# Calculated values of volume per atom and elastic constant C13 for crystals of space group P-3m1

For 14 crystals of space group P-3m1, the volume per atom and elastic constant C13 were calculated with rev-vdW-DF2 using VASP, and the results are given in the table. No calculation is required for the mean atomic mass, which is determined by the formula.

```
crystal    mean atomic mass (u)  volume per atom (Å³)  C13 (GPa)
BSbN2                      40.1                  14.0          5
Zr2TiVS8                   44.8                  20.1         11
TiSeS                      53.0                  20.0         13
HfSeS                      96.5                  23.4          9
ReSeS                      99.1                  18.5         33
Zr2SeS3                    59.6                  23.2          8
Zr2Se3S                    75.2                  24.5          9
Sr2MgS3                    49.3                  23.7         38
HC                          6.5                   6.4          3
SnSeS                      76.6                  24.6         15
Mg3ZnI8                    96.1                  33.6          7
HfSnSe2S2                  86.5                  23.9         11
ZrSeS                      67.4                  23.8          9
TiTaS4                     59.5                  18.9         11
```

When the crystals are compared by mean atomic mass, no consistent pattern in the elastic constant C13 emerges. The highest elastic constant C13 in the table is found for Sr2MgS3 (38 GPa), and the lowest elastic constant C13 for HC (3 GPa).